The table below lists the minimum direct gap, electron affinity and ionisation energy of 6 films that contain oxygen, all calculated with LDA in GPAW 26.7.0. The crystal structures had been relaxed beforehand with PBE.

```
crystal      crystal structure    film  minimum direct gap (eV)  electron affinity (eV)  ionisation energy (eV)
HfSiO4(110)              F-43m  11.7 Å                    0.820                    5.02                    5.84
ZnO(10-10)            wurtzite   8.5 Å                    0.994                    5.25                    6.24
Ga2O3(0001)               R-3c   4.5 Å                    2.231                    4.35                    6.57
HfO2(010)               Pca2_1  15.1 Å                    3.461                    4.07                    7.47
TiO2(010)                 Pbca   9.3 Å                    2.440                    5.78                    8.22
SiO2(001)             P4_32_12   8.8 Å                    3.534                    4.86                    8.37
```

Looking down the minimum direct gap column, the values run from 0.820 eV for HfSiO4(110) up to 3.534 eV for SiO2(001). The minimum direct gap and the ionisation energy broadly rise together: the crystals with a larger minimum direct gap are, for the most part, those with a higher ionisation energy. Compare HfO2(010) with TiO2(010): HfO2(010) has the larger minimum direct gap, 3.461 eV as against 2.440 eV, and yet its ionisation energy (7.47 eV) is lower than that of TiO2(010) (8.22 eV).